Band gap and energy above the bulk of single layers

The table below lists the band gap and energy above the bulk of 13 single layers, all calculated with PBE+D3(BJ) in VASP.

| crystal | band gap (eV) | energy above the bulk (J/m²) |
|---|---|---|
| Ga2In2TeSe3 | 1.12 | 0.30 |
| BiTeI | 1.62 | 0.30 |
| HfSn2Se2S4 | 0.69 | 0.34 |
| Nb3Br8 | 0.00 | 0.35 |
| YBiSe2S | 1.57 | 0.38 |
| CeZrS2O2 | 1.00 | 0.39 |
| Bi3Sb3Te5Se4 | 0.71 | 0.42 |
| Sc2Sb2Te5Se | 0.23 | 0.43 |
| ZrHf2Te2Se4 | 0.00 | 0.44 |
| TaSbSe4 | 0.00 | 0.45 |
| Hf2TaSe4S2 | 0.00 | 0.47 |
| GeSnSb4Te8 | 0.24 | 0.49 |
| TiTeS | 0.00 | 0.55 |

On average, the band gap comes to 1.30 eV for the 3 crystals that contain bismuth, and to 0.33 eV for the rest. Where the band gap is larger, the energy above the bulk is mostly lower. GeSnSb4Te8 and Nb3Br8 go against this tendency. GeSnSb4Te8 has the larger band gap (0.24 eV against 0.00 eV), yet its energy above the bulk is higher than that of Nb3Br8: 0.49 J/m² compared with 0.35 J/m².